Listed here are Fermi velocities for 14 crystals with the Heusler structure. The values were obtained from calculations with SCAN in GPAW 26.7.0. All structures had previously been relaxed using PBEsol. Unlike the other columns, the mean atomic mass follows from the formula alone.

<table>
<tr><th>crystal</th><th>mean Fermi velocity (×10⁵ m/s)</th><th>mean atomic mass (u)</th></tr>
<tr><td>AuPd2Bi</td><td>8.8</td><td>155</td></tr>
<tr><td>YInAu2</td><td>9.1</td><td>149</td></tr>
<tr><td>AgPd2Bi</td><td>8.4</td><td>132</td></tr>
<tr><td>LuInPd2</td><td>7.9</td><td>126</td></tr>
<tr><td>LiPd2Bi</td><td>7.5</td><td>107</td></tr>
<tr><td>YInAg2</td><td>8.0</td><td>105</td></tr>
<tr><td>Ti2PtMo</td><td>3.8</td><td>97</td></tr>
<tr><td>Ti2IrMo</td><td>4.1</td><td>96</td></tr>
<tr><td>TiNbRu2</td><td>3.1</td><td>86</td></tr>
<tr><td>YInCu2</td><td>7.4</td><td>83</td></tr>
<tr><td>ScGaPd2</td><td>6.8</td><td>82</td></tr>
<tr><td>ScGaCu2</td><td>6.4</td><td>60</td></tr>
<tr><td>Ti2AlMo</td><td>3.3</td><td>55</td></tr>
<tr><td>TiNbAl2</td><td>3.8</td><td>49</td></tr>
</table>

Where the Fermi velocity is higher, the mean atomic mass is usually higher too. Not all crystals follow this pattern. For ScGaPd2, the Fermi velocity is 6.8 ×10⁵ m/s and thus higher than the 3.8 ×10⁵ m/s of Ti2PtMo, while the mean atomic mass of ScGaPd2 (82 u) is lower than that of Ti2PtMo (97 u). Another exception is found for ScGaCu2 and TiNbRu2. Although ScGaCu2 has the higher Fermi velocity (6.4 ×10⁵ m/s against 3.1 ×10⁵ m/s), its mean atomic mass of 60 u is lower than that of TiNbRu2 (86 u). Of the listed crystals, YInAu2 has the highest Fermi velocity, at 9.1 ×10⁵ m/s, and TiNbRu2 the lowest, at 3.1 ×10⁵ m/s. The 5 crystals that contain titanium have a mean Fermi velocity of 3.6 ×10⁵ m/s, against 7.8 ×10⁵ m/s for the remaining crystals.